A table of band gap, ionisation energy and electron affinity for sheets that contain tellurium

Calculations with LDA in GPAW supply the band gap, ionisation energy and electron affinity of 12 sheets that contain tellurium, which the following table sets side by side. A prior relaxation with PBE+D3(BJ) fixes the crystal structures used here.

| crystal | form | band gap (eV) | ionisation energy (eV) | electron affinity (eV) |
|---|---|---|---|---|
| InSbTe2Se | 2 layers | 0.26 | 5.26 | 5.003 |
| Sb2TeSe2 | 3 layers | 0.28 | 5.31 | 5.032 |
| MnBi2Te4 | parallel, Te over Te | 0.29 | 4.78 | 4.490 |
| BiSb3Te4Se2 | 2 layers | 0.35 | 5.08 | 4.732 |
| Sb4Te5Se | 2 layers | 0.39 | 4.81 | 4.416 |
| ZrGeTe4 | 2 layers | 0.39 | 4.86 | 4.463 |
| Bi2SbAsTe5Se | single layer | 0.48 | 5.25 | 4.774 |
| BiSbTeSe2 | turned 180°, Se over Sb | 0.51 | 5.55 | 5.043 |
| BiSbTe3 | turned 180°, Te over Te | 0.57 | 5.19 | 4.620 |
| PtTe2 | single layer | 0.68 | 4.83 | 4.145 |
| Bi2Sb2Te5Se | single layer | 0.77 | 5.20 | 4.447 |
| W2TeSe3 | 2 layers | 0.98 | 4.61 | 3.633 |

The highest ionisation energy belongs to BiSbTeSe2 (5.55 eV) and the lowest to W2TeSe3 (4.61 eV). Where the electron affinity is larger, the ionisation energy tends to be higher too. Compare MnBi2Te4 with PtTe2. The electron affinity is larger for MnBi2Te4, 4.490 eV against 4.145 eV, and still the ionisation energy of MnBi2Te4 is lower: 4.78 eV against 4.83 eV. Split the table in two: 8 crystals contain antimony and average an ionisation energy of 5.21 eV, and the remaining ones average 4.77 eV.